# The volume per atom and maximum atomic spin moment of crystals of four elements

In this example, SIESTA 5.4.2 and AM05 were used to calculate the volume per atom and maximum atomic spin moment for 10 crystals of four elements, and the results are collected in the table below.

```json
[
  {"crystal": "Ti2FeRuO6", "structure": "R3", "volume per atom (Å³)": 10.16, "max. spin moment of an atom (μB)": 3.462},
  {"crystal": "SrMnNO2", "structure": "P4/mmm", "volume per atom (Å³)": 11.04, "max. spin moment of an atom (μB)": 1.908},
  {"crystal": "TiAlBi2O6", "structure": "Amm2", "volume per atom (Å³)": 11.67, "max. spin moment of an atom (μB)": 0.000},
  {"crystal": "BaRu2PbO6", "structure": "Imm2", "volume per atom (Å³)": 12.53, "max. spin moment of an atom (μB)": 1.087},
  {"crystal": "Sr2HfRuO6", "structure": "I4/m", "volume per atom (Å³)": 12.77, "max. spin moment of an atom (μB)": 1.314},
  {"crystal": "TaRuSn2O6", "structure": "Pmm2", "volume per atom (Å³)": 12.80, "max. spin moment of an atom (μB)": 0.542},
  {"crystal": "K2LiOs2O6", "structure": "R-3", "volume per atom (Å³)": 13.84, "max. spin moment of an atom (μB)": 0.331},
  {"crystal": "KCr2TlF6", "structure": "Fm-3m", "volume per atom (Å³)": 14.44, "max. spin moment of an atom (μB)": 3.690},
  {"crystal": "Sr2CrFeSe6", "structure": "Fm-3m", "volume per atom (Å³)": 23.17, "max. spin moment of an atom (μB)": 2.982},
  {"crystal": "Sr2FeMoSe6", "structure": "Fm-3m", "volume per atom (Å³)": 23.98, "max. spin moment of an atom (μB)": 3.100}
]
```

A quick scan shows that the maximum atomic spin moment ranges from 0.000 μB for TiAlBi2O6 up to 3.690 μB for KCr2TlF6. Next, look at maximum atomic spin moment against volume per atom. Here the values do not follow any clear pattern. Splitting the table into two groups helps. Those that contain oxygen, 7 crystals in all, average 1.235 μB in maximum atomic spin moment, compared with 3.257 μB for the rest.